## Table of band gap and effective hole mass for crystals of four elements

We calculated the band gap and effective hole mass of 13 crystals of four elements with mBJ, using VASP, and list them in the following table. All calculations used structures relaxed beforehand with PBEsol.

| crystal | structure | band gap (eV) | hole mass (mₑ) |
|---|---|---|---|
| HfZn2GeO6 | R3 | 5.013 | 3.5 |
| ScNbGe2O8 | I-4m2 | 4.099 | 3.2 |
| Hf2SiGeO8 | P-4m2 | 4.289 | 3.1 |
| KScHf2O6 | Amm2 | 4.783 | 2.1 |
| ZnBe6CdO8 | Imm2 | 4.551 | 1.8 |
| La2LuAlO6 | C2/m | 3.985 | 1.7 |
| SrHf2PbO6 | P4/nbm | 4.252 | 1.3 |
| HfSnPb2O6 | I4/m | 3.423 | 1.0 |
| Hf2TlSbO6 | Amm2 | 3.577 | 0.8 |
| MgCdHgS3 | P3m1 | 1.864 | 0.6 |
| ZnCd3Se2S2 | P3m1 | 2.122 | 0.6 |
| Mg2CdSnO4 | Imm2 | 1.982 | 0.5 |
| Al5GaSb3As3 | Pm | 1.265 | 0.2 |

Values of band gap range from 1.265 eV for Al5GaSb3As3 to 5.013 eV for HfZn2GeO6. A larger band gap mostly goes with a larger effective hole mass, though not in every case. Compared with ScNbGe2O8, ZnBe6CdO8 has a larger band gap (4.551 eV versus 4.099 eV) and yet a smaller effective hole mass (1.8 mₑ versus 3.2 mₑ). Calculations of this kind do not show whether all of these crystals can be made. Some of them exist only on paper.